None of the numbers below were measured. The effective electron mass and minimum direct gap of these 9 crystals that contain hafnium were calculated with PW91 in GPAW 26.7.0. The atomic positions and cell shapes come from an earlier relaxation with PBE.

| crystal | electron mass (mₑ) | minimum direct gap (eV) |
|---|---|---|
| HfSnS4 (Pc) | 0.529 | 0.7 |
| LiHf2BiO6 (C2/m) | 1.583 | 3.2 |
| KLaHf2O6 (Amm2) | 0.787 | 3.8 |
| NaHf2BiO6 (P4mm) | 0.969 | 2.8 |
| HfTiS4 (Pc) | 0.871 | 0.6 |
| Hf2SiSnO8 (Cmm2) | 0.443 | 2.8 |
| Li2HfMoO6 (C2) | 4.146 | 2.7 |
| HfGeO3 (Amm2) | 0.578 | 3.1 |
| Hf2In2O7 (C2/m) | 0.476 | 2.6 |

Knowing the effective electron mass of a crystal here tells you little about its minimum direct gap.